## Crystals of space group Pmmm that contain molybdenum: lattice parameter a, Young's modulus and longitudinal speed of sound

For 7 crystals of space group Pmmm that contain molybdenum, the lattice parameter a, Young's modulus and longitudinal speed of sound were calculated with PET-OMat-S in UPET and are given in the table.

```json
[
  {"crystal": "TiCoRuMo", "a (Å)": 3.4157, "Young's modulus (GPa)": 118.12, "longitudinal speed of sound (km/s)": 5.33},
  {"crystal": "Li5MoAsPN", "a (Å)": 3.9686, "Young's modulus (GPa)": 133.15, "longitudinal speed of sound (km/s)": 6.51},
  {"crystal": "TiCu2Mo", "a (Å)": 2.7419, "Young's modulus (GPa)": 142.38, "longitudinal speed of sound (km/s)": 5.32},
  {"crystal": "NbCoRuMo", "a (Å)": 3.6926, "Young's modulus (GPa)": 190.53, "longitudinal speed of sound (km/s)": 5.69},
  {"crystal": "CoNiMo2", "a (Å)": 2.6381, "Young's modulus (GPa)": 269.19, "longitudinal speed of sound (km/s)": 6.16},
  {"crystal": "IrRuWMo", "a (Å)": 3.8616, "Young's modulus (GPa)": 373.91, "longitudinal speed of sound (km/s)": 5.60},
  {"crystal": "Zr2NbMoB8", "a (Å)": 3.1331, "Young's modulus (GPa)": 474.45, "longitudinal speed of sound (km/s)": 8.90}
]
```

The largest lattice parameter a in the table is found for Li5MoAsPN (3.9686 Å), the smallest for CoNiMo2 (2.6381 Å). No clear relation between the Young's modulus and the lattice parameter a is seen in this table. Crystals that contain ruthenium, 3 in number, have a mean lattice parameter a of 3.6566 Å. For the others the mean is 3.1204 Å.